### Calculated formation energy, Fermi velocity and density of states near the Fermi level of crystals of three elements

Listed below are 11 crystals of three elements with their formation energy, Fermi velocity and density of states near the Fermi level, calculated in Quantum ESPRESSO at the PBE level. Unlike the other columns, the mean atomic mass comes directly from the formula.

| crystal | structure | formation energy (eV/atom) | mean Fermi velocity (×10⁵ m/s) | DOS within 0.2 eV of the Fermi level (states/eV per atom) | mean atomic mass (u) |
|---|---|---|---|---|---|
| NaVS2 | R-3m | −1.03 | 0.8 | 1.068 | 35 |
| Ti2AlGa | Pmmm | −0.44 | 3.2 | 0.838 | 48 |
| Mn2BrN | R-3m | −0.08 | 2.4 | 0.536 | 51 |
| NbMoN2 | P3m1 | −0.46 | 3.1 | 0.609 | 54 |
| CaCuSe2 | P4/mmm | −0.90 | 6.7 | 0.316 | 65 |
| RuWN2 | P4/mmm | 0.50 | 3.8 | 0.773 | 78 |
| In2CuSn | P3m1 | 0.11 | 8.8 | 0.476 | 103 |
| LaCuAg | P-6m2 | −0.24 | 4.9 | 0.705 | 103 |
| ScTlGe | half-Heusler | 0.21 | 4.2 | 0.907 | 107 |
| FeCoPt2 | F-43m | 0.03 | 2.6 | 1.044 | 126 |
| AuPt2Sn | Heusler | −0.18 | 8.7 | 0.459 | 176 |

NaVS2 shows the highest density of states near the Fermi level in the table, 1.068 states/eV per atom. The lowest density of states near the Fermi level, 0.316 states/eV per atom, belongs to CaCuSe2. As a tendency, the crystals with the higher Fermi velocities have the lower densities of states near the Fermi level. Compared with Mn2BrN, ScTlGe has a higher Fermi velocity (4.2 ×10⁵ m/s against 2.4 ×10⁵ m/s) but a density of states near the Fermi level that is higher (0.907 states/eV per atom against 0.536 states/eV per atom). This pair runs against the tendency. Splitting the table gives 3 crystals that contain copper, with a mean density of states near the Fermi level of 0.499 states/eV per atom. The other crystals average 0.779 states/eV per atom.